The table lists the mean nearest-neighbour distance, electron affinity and surface energy of 12 films with (100) faces that contain selenium. The values were calculated with r2SCAN in VASP.

| crystal | crystal structure | film | mean nearest-neighbour distance (Å) | electron affinity (eV) | surface energy (J/m²) |
|---|---|---|---|---|---|
| SnPb2Te2Se(100) | Imm2 | 6.7 Å | 3.0079 | 4.3 | 0.477 |
| Cd2TeSe(100) | P4/nmm | 4.2 Å | 2.6871 | 4.0 | 0.304 |
| AlInTl2Se4(100) | I-42m | 8.0 Å | 2.6534 | 4.8 | 0.191 |
| Mg2SeS(100) | Pmmn | 5.6 Å | 2.5574 | 3.9 | 1.057 |
| Zn2CdSeS2(100) | I-4m2 | 4.0 Å | 2.3173 | 3.4 | 0.380 |
| SnPb2Se3(100) | I4/mmm | 4.3 Å | 2.8219 | 3.3 | 0.192 |
| Cd3Se2S(100) | I-4m2 | 6.5 Å | 2.5583 | 4.0 | 0.418 |
| Cd5SeS4(100) | Imm2 | 8.3 Å | 2.5028 | 4.2 | 0.426 |
| Pb4TeSeS2(100) | C2/m | 14.1 Å | 2.8226 | 4.1 | 0.391 |
| SnPbTeSe(100) | P4/nmm | 8.8 Å | 2.8916 | 3.7 | 0.228 |
| Cd3SeS2(100) | Imm2 | 8.4 Å | 2.5123 | 4.2 | 0.411 |
| NaCuSe(100) | P4/nmm | 8.1 Å | 2.5418 | 2.8 | 0.455 |

SnPb2Te2Se(100) has the largest mean nearest-neighbour distance in the table (3.0079 Å). The smallest belongs to Zn2CdSeS2(100) (2.3173 Å). In this table, the mean nearest-neighbour distance and the surface energy show no clear relation. Mg2SeS(100) and NaCuSe(100) have nearly the same mean nearest-neighbour distance, 2.5574 Å and 2.5418 Å. Their surface energy differs clearly, at 1.057 J/m² and 0.455 J/m².